### Electron affinity, band gap and ionisation energy across films with (110) faces

For 6 films with (110) faces we calculated the electron affinity, band gap and ionisation energy with r2SCAN in GPAW 26.7.0, and the results are gathered in the table below.

```
crystal      crystal structure             film  electron affinity (eV)  band gap (eV)  ionisation energy (eV)
SiGeO4(110)             I4_1md            4.3 Å                     5.2           3.90                   9.089
AlN(110)           zinc blende           15.5 Å                     2.5           3.34                   5.834
Si3Ge(110)                Pmma  6.9 Å, H-capped                     3.5           2.09                   5.568
SiGe(110)          zinc blende  7.8 Å, H-capped                     3.2           1.48                   4.715
GaSb(110)          zinc blende           13.0 Å                     4.0           0.68                   4.715
InSb(110)          zinc blende            7.0 Å                     4.4           0.45                   4.811
```

The band gap ranges from 0.45 eV for InSb(110) up to 3.90 eV for SiGeO4(110). There is a general tendency for the ionisation energy to be higher in crystals whose band gap is larger, with some exceptions. SiGe(110) and InSb(110) break the pattern: SiGe(110) has the larger band gap of the two (1.48 eV versus 0.45 eV), and still its ionisation energy (4.715 eV) is lower than that of InSb(110) (4.811 eV).